# Formation energy and density of states near the Fermi level for crystals of space group P3m1

For 18 crystals of space group P3m1, the table gives the formation energy and density of states near the Fermi level, as calculated with r2SCAN in VASP. No calculation is needed for the mean atomic mass, which follows from the formula.

| crystal | formation energy (eV/atom) | DOS within 0.2 eV of the Fermi level (states/eV per atom) | mean atomic mass (u) |
|---|---|---|---|
| TiNbVN3 | −1.431 | 0.55 | 39 |
| VRuCN | −0.304 | 0.49 | 45 |
| TiNbRuN3 | −0.886 | 0.32 | 47 |
| Zn3SiS | −0.123 | 0.15 | 51 |
| Si3Ge2PbC2 | 0.222 | 0.15 | 58 |
| AlMo | 0.065 | 0.84 | 61 |
| ZrHfSnS6 | −1.006 | 0.37 | 65 |
| Zr2HfCN2 | −1.742 | 0.27 | 67 |
| NbWMoC3 | −0.131 | 0.41 | 68 |
| Si3Sn4C | 0.652 | 0.27 | 71 |
| Hf3Ti3C4 | −0.849 | 0.37 | 73 |
| HfTaNb2N4 | −1.417 | 0.25 | 75 |
| SiGe5Sn2 | 0.076 | 0.07 | 79 |
| GaIn2BiP2 | −0.239 | 0.02 | 95 |
| NbWC | −0.359 | 0.35 | 96 |
| OsPbAsP | 0.160 | 0.63 | 126 |
| AgAu2Sn2 | −0.035 | 0.34 | 148 |
| SiSn2Pb5 | 0.252 | 0.25 | 163 |

There is no clear relation between the mean atomic mass and the density of states near the Fermi level of these crystals. GaIn2BiP2 and NbWC have nearly the same mean atomic mass (95 u and 96 u) but clearly different densities of states near the Fermi level: 0.02 states/eV per atom and 0.35 states/eV per atom.